Using SevenNet with SevenNet-l3i5, we calculated the formation energy, density and mean nearest-neighbour distance of 10 crystals that contain sodium. The table summarises these values. Unlike the other columns, the mean atomic mass needs no calculation of the crystal. The formula fixes it.

| crystal | formation energy (eV/atom) | density (g/cm³) | mean nearest-neighbour distance (Å) | mean atomic mass (u) |
|---|---|---|---|---|
| BaNa4SrCd2Sb4 (Pm) | -0.6300 | 4.598 | 3.131 | 85.73 |
| NaLiTe2 (P3m1) | -0.6838 | 4.139 | 2.952 | 71.28 |
| BaNaP (P-62m) | -0.8044 | 3.642 | 3.136 | 63.76 |
| Na2Te (P6_3/mmc) | -0.8838 | 3.295 | 3.209 | 57.86 |
| Na3AuO3 (P4_2/mnm) | -1.0832 | 4.956 | 2.150 | 44.85 |
| NaDyPd6O8 (Pm-3) | -1.0908 | 7.988 | 2.120 | 59.50 |
| Na2LiSbO4 (P-6m2) | -1.3149 | 3.724 | 2.078 | 29.83 |
| NaI (rock salt) | -1.3659 | 3.568 | 3.267 | 74.95 |
| NaLaPb2O6 (P4/mmm) | -1.5379 | 7.205 | 2.299 | 67.23 |
| NaLiTaNbO6 (R3) | -2.5478 | 5.598 | 1.986 | 39.98 |

The largest mean nearest-neighbour distance in the table belongs to NaI (3.267 Å). The smallest mean nearest-neighbour distance belongs to NaLiTaNbO6 (1.986 Å). There is a general tendency for the mean nearest-neighbour distance to be smaller in crystals whose density is higher. Compare NaLaPb2O6 with Na2LiSbO4. Although the density of NaLaPb2O6 (7.205 g/cm³) is higher than that of Na2LiSbO4 (3.724 g/cm³), the mean nearest-neighbour distance of NaLaPb2O6 (2.299 Å) is larger than that of Na2LiSbO4 (2.078 Å).